Shear modulus, elastic constant C11 and band gap for a set of crystals of three elements

Calculated values of shear modulus, elastic constant C11 and band gap are reported here for 7 crystals of three elements. All calculations used MS2 as implemented in VASP.

| crystal | structure | shear modulus (GPa) | C11 (GPa) | band gap (eV) |
|---|---|---|---|---|
| ZrPdSn | half-Heusler | 63.3 | 205.7 | 0.471 |
| ZrPtSn | half-Heusler | 72.1 | 236.5 | 1.014 |
| CsSnCl3 | cubic perovskite | 10.4 | 54.1 | 0.839 |
| Ca3GeAs | Pm-3m | 21.6 | 75.2 | 0.000 |
| CsPbCl3 | cubic perovskite | 10.3 | 57.1 | 2.219 |
| CsGeCl3 | cubic perovskite | 12.3 | 51.0 | 1.005 |
| CsCdCl3 | cubic perovskite | 16.2 | 60.8 | 2.237 |

Where the shear modulus is higher, the elastic constant C11 is usually higher too. Compared with CsPbCl3, CsGeCl3 has a higher shear modulus (12.3 GPa against 10.3 GPa) but a lower elastic constant C11 (51.0 GPa against 57.1 GPa), contrary to the tendency. The highest elastic constant C11 in the table belongs to ZrPtSn (236.5 GPa), the lowest to CsGeCl3 (51.0 GPa).